**Results for crystals of space group Pmm2 that contain selenium: lattice parameter a and formation energy**

The following table summarises the lattice parameter a and formation energy obtained so far for 12 crystals of space group Pmm2 that contain selenium. Every value comes from a calculation with PET-OMat-S, run in UPET.

| crystal | a (Å) | formation energy (eV/atom) |
|---|---|---|
| CaCdSeS | 4.40 | −1.21 |
| MgHgTeSe | 4.52 | −0.60 |
| BeCd2PbSe4 | 4.17 | −0.56 |
| MgZnTeSe | 4.29 | −0.80 |
| CsLuTeSe | 4.50 | −1.29 |
| Mg2Zn2SeS3 | 3.98 | −1.07 |
| RbLuTeSe | 4.49 | −1.28 |
| ZnCdTeSe | 4.34 | −0.54 |
| Pb6Te3Se2S | 4.47 | −0.47 |
| Li2TiPbSe4 | 3.88 | −0.93 |
| CdSnSeS | 4.34 | −0.38 |
| MgCdTeSe | 4.50 | −0.79 |

Within this set, the lattice parameter a does not follow the formation energy in any recognisable way.